This table gives the Fermi velocity and density of states near the Fermi level of 10 crystals that contain magnesium. Every value was computed with rSCAN using VASP.

```
crystal  structure  mean Fermi velocity (×10⁵ m/s)  DOS within 0.2 eV of the Fermi level (states/eV per atom)
MgCdAg2    Heusler                           14.17                                                      0.256
MgScAg2    Heusler                            5.55                                                      0.633
YMg      CsCl type                            3.42                                                      1.185
Mg2PdPt    Heusler                            8.21                                                      0.347
MgZnAg2    Heusler                           13.94                                                      0.251
MgScZn2    Heusler                            7.59                                                      0.336
MgScCu2    Heusler                            5.39                                                      0.622
MgInAg2    Heusler                           14.37                                                      0.202
MgScAu2    Heusler                            7.71                                                      0.484
MgSiAs2       R-3m                            6.49                                                      0.369
```

- Fermi velocity and density of states near the Fermi level tend to move in opposite directions here: where the Fermi velocity is higher, the density of states near the Fermi level is usually lower.
- For MgCdAg2 (Fermi velocity 14.17 ×10⁵ m/s, density of states near the Fermi level 0.256 states/eV per atom) and MgZnAg2 (Fermi velocity 13.94 ×10⁵ m/s, density of states near the Fermi level 0.251 states/eV per atom), the tendency fails: the higher Fermi velocity belongs to MgCdAg2, yet its density of states near the Fermi level is higher.
- YMg has the highest density of states near the Fermi level in the table, at 1.185 states/eV per atom, and MgInAg2 the lowest, at 0.202 states/eV per atom.